Values of work function and mean nearest-neighbour distance for films that contain copper

The following 7 films that contain copper are shown with work function and mean nearest-neighbour distance. The calculations used PBE and were run in the unnamed plane-wave code.

```
crystal        crystal structure    film  work function (eV)  mean nearest-neighbour distance (Å)
BaCu(10-10)             P6_3/mmc   7.7 Å                 2.7                                2.828
Sr2Cu6P5(101)             I4/mmm  12.2 Å                 4.0                                2.456
AlCu(100)                   C2/m  13.9 Å                 4.0                                2.474
CuSn4(110)                  Ccce   8.5 Å                 4.0                                2.704
CuBi(11-20)            NiAs type   6.6 Å                 4.3                                2.692
CuAgSn(001)               I4/mmm  19.2 Å                 4.3                                2.745
CuAu(110)                 P4/mmm  12.3 Å                 4.9                                2.687
```

The mean nearest-neighbour distance is largest for BaCu(10-10) (2.828 Å) and smallest for Sr2Cu6P5(101) (2.456 Å). Knowing the mean nearest-neighbour distance of a crystal here says little about its work function.